Below are the density of states near the Fermi level and defect formation energy of 20 palladium vacancies, as calculated using r2SCAN in VASP.

```
crystal     crystal structure                                                      defect  DOS within 0.4 eV of the Fermi level (states/eV per atom)  defect formation energy (eV)
Pd2PtIrSi4                 Pm  Pd vacancy (next to 2 Pd, 2 Pt and 6 Si), cell of 31 atoms                                                       0.22                           2.1
CaPd2P2                I4/mmm                                Pd vacancy, cell of 24 atoms                                                       0.36                           0.8
PdPt2                  I4/mmm                                Pd vacancy, cell of 26 atoms                                                       1.42                           1.0
ZnPd6Pb                P4/mmm                  Pd vacancy (site 2 of 2), cell of 31 atoms                                                       0.75                           1.0
Pd2As                   P-62m                 Pd vacancy (11-fold site), cell of 26 atoms                                                       0.49                           0.0
LuInPd                  P-62m        Pd vacancy (next to 6 In and 3 Lu), cell of 26 atoms                                                       0.53                           1.4
LaScPd6                P4/mmm        Pd vacancy (next to 8 Pd and 4 Sc), cell of 31 atoms                                                       0.35                           1.9
PdPtGe                  P-62m                                Pd vacancy, cell of 26 atoms                                                       0.24                           0.9
Y3Pd4                     R-3                  Pd vacancy (site 2 of 3), cell of 27 atoms                                                       0.53                           1.6
Li2CdPd               Heusler                                Pd vacancy, cell of 31 atoms                                                       0.32                           1.2
Pd4Mo                    R-3m                Pd vacancy (next to 12 Pd), cell of 34 atoms                                                       1.10                           1.4
PdPtSi                  I-4m2                                Pd vacancy, cell of 23 atoms                                                       0.37                           1.6
LiPd2Sn               Heusler                                Pd vacancy, cell of 31 atoms                                                       0.36                           0.8
Pd2Rh               CdI2 type                                Pd vacancy, cell of 26 atoms                                                       1.60                           1.2
Pd5GeSn                P4/mmm                 Pd vacancy (11-fold site), cell of 27 atoms                                                       0.24                           1.4
Al2Pd3                 I4/mmm                 Pd vacancy (14-fold site), cell of 24 atoms                                                       0.32                           0.3
TlPd3                  I4/mmm                  Pd vacancy (site 1 of 3), cell of 31 atoms                                                       0.39                           0.9
PdRuSi4                  R-3m                                Pd vacancy, cell of 23 atoms                                                       0.34                           2.0
FePdSi4                  R-3m                                Pd vacancy, cell of 23 atoms                                                       0.36                           2.9
LiGa2Pd               Heusler                                Pd vacancy, cell of 31 atoms                                                       0.25                           2.4
```

No clear trend links defect formation energy with density of states near the Fermi level across these crystals. The density of states near the Fermi level ranges from 0.22 states/eV per atom for the Pd vacancy in Pd2PtIrSi4 to 1.60 states/eV per atom for the Pd vacancy in Pd2Rh. Energies are for neutral defects, referenced to the pure elements as the source and sink of atoms.